# Densities of states near the Fermi level in crystals that contain lithium, computed values

For 14 crystals that contain lithium, densities of states near the Fermi level were computed using LDA (VWN) in FLEUR MaX-R8.1, and the results are collected below. Relaxation of the structures was done separately, with PBEsol, before the runs listed here. Mean atomic masses come from the formulas, not from the calculations.

| crystal | mean atomic mass (u) | DOS within 0.2 eV of the Fermi level (states/eV per atom) |
|---|---|---|
| LiZnSb (P4/nmm) | 65 | 0.08 |
| Li3Ag3Sn2 (Pmm2) | 73 | 0.25 |
| LiAu (CsCl type) | 102 | 0.25 |
| LiAg (CsCl type) | 57 | 0.29 |
| LiHg (CsCl type) | 104 | 0.30 |
| LiLaGeP2 (Pmmm) | 56 | 0.30 |
| Li3Pt (Fm-3m) | 54 | 0.31 |
| LiTl (CsCl type) | 106 | 0.34 |
| Li2PbBiP (P4mm) | 92 | 0.41 |
| LiMg (CsCl type) | 16 | 0.41 |
| Li2PbBiSb (P4mm) | 110 | 0.44 |
| LiCuBi (half-Heusler) | 93 | 0.45 |
| Li2MgSb (P6_3/mmc) | 40 | 0.46 |
| Li4Mg (C2/m) | 10 | 0.51 |

Of all entries, Li4Mg has the highest density of states near the Fermi level (0.51 states/eV per atom) and LiZnSb the lowest (0.08 states/eV per atom). The mean atomic mass and the density of states near the Fermi level do not follow each other in any clear way here. Splitting the table, the 3 crystals that contain magnesium give a mean density of states near the Fermi level of 0.46 states/eV per atom, and the remaining ones 0.31 states/eV per atom.